The following data cover 16 films with (100) faces. Their ionisation energy and minimum direct gap were calculated with PBE, using CP2K 2026.2. All crystal structures were relaxed beforehand with PBEsol.

\begin{tabular}{lrrrr}
\hline
crystal & crystal structure & film & ionisation energy (eV) & minimum direct gap (eV) \\
\hline
Ag3PS4(100) & Pmn2\_1 & 11.3 Å & 5.6 & 1.808 \\
Ga3In2As5(100) & C2 & 9.2 Å & 4.6 & 0.836 \\
SiGe3Sn2(100) & Imm2 & 6.3 Å, H-capped & 4.5 & 0.773 \\
ZrHfO4(100) & Pmmn & 7.2 Å & 6.1 & 3.686 \\
Al3Ga2Sb5(100) & C2 & 9.7 Å & 4.6 & 0.539 \\
Ga2O3(100) & C2/m & 6.0 Å & 7.0 & 2.297 \\
ZnSiN2(100) & Pna2\_1 & 5.2 Å & 5.6 & 2.654 \\
Cd2PbS3(100) & Imm2 & 4.2 Å & 5.5 & 2.558 \\
Cd2Hg3Te3Se2(100) & Imm2 & 9.0 Å & 5.0 & 0.927 \\
SiO2(100) & rutile & 8.4 Å & 9.0 & 4.700 \\
HfTiO4(100) & C2/m & 15.0 Å & 6.0 & 2.142 \\
Al2B3N5(100) & C2 & 9.4 Å & 5.7 & 3.642 \\
SiGe4Sn(100) & Imm2 & 4.1 Å, H-capped & 4.9 & 1.504 \\
Sc2InN3(100) & C2/m & 9.6 Å & 4.1 & 0.294 \\
Na3VO4(100) & I-42m & 10.0 Å & 5.2 & 2.599 \\
AlGa4As5(100) & Imm2 & 8.1 Å & 5.0 & 1.025 \\
\hline
\end{tabular}

The values of ionisation energy span the interval between Sc2InN3(100), with 4.1 eV, and SiO2(100), with 9.0 eV. On the whole, a larger minimum direct gap goes with a higher ionisation energy. One departure from the tendency involves ZnSiN2(100) and Ga2O3(100). Although ZnSiN2(100) has the larger minimum direct gap of the two, at 2.654 eV against 2.297 eV, its ionisation energy of 5.6 eV is lower than the 7.0 eV of Ga2O3(100). For the 5 crystals that contain oxygen, the ionisation energy averages 6.7 eV. The remaining entries average 5.0 eV.